The table holds 10 crystals of space group P-4m2. It lists their formation energy and density of states near the Fermi level. SIESTA 5.4.2 was used to compute these with LDA. The mean atomic mass is not a calculated result. It follows from the formula.

```
crystal     mean atomic mass (u)  formation energy (eV/atom)  DOS within 0.2 eV of the Fermi level (states/eV per atom)
HfNbO4                     55.90                       -3.40                                                        0.7
Al2AsN                     35.72                       -0.82                                                        0.2
Sn2NCl                     71.72                       -0.40                                                        0.3
Mg2PbP2                    63.55                       -0.26                                                        0.5
Al2Au2PdSb                112.68                       -0.12                                                        0.3
LiAgGeN2                   43.09                       -0.10                                                        0.2
In2Au2PdSb                141.96                       -0.03                                                        0.3
Au2PdSn2Sb                143.26                        0.03                                                        0.4
AlSbAs2                    74.65                        0.05                                                        0.3
Ag2Au2PdSb                139.64                        0.30                                                        0.4
```

Crystals with a higher mean atomic mass mostly have a higher formation energy as well. This is a tendency, not a strict rule. Sn2NCl and LiAgGeN2 go against this tendency. Sn2NCl has the higher mean atomic mass, 71.72 u against 43.09 u. Yet its formation energy is lower, -0.40 eV/atom against -0.10 eV/atom. The 5 crystals that contain antimony have a mean formation energy of 0.05 eV/atom. The remaining crystals average -1.00 eV/atom. Ag2Au2PdSb has the highest formation energy in the table, at 0.30 eV/atom. HfNbO4 has the lowest, at -3.40 eV/atom.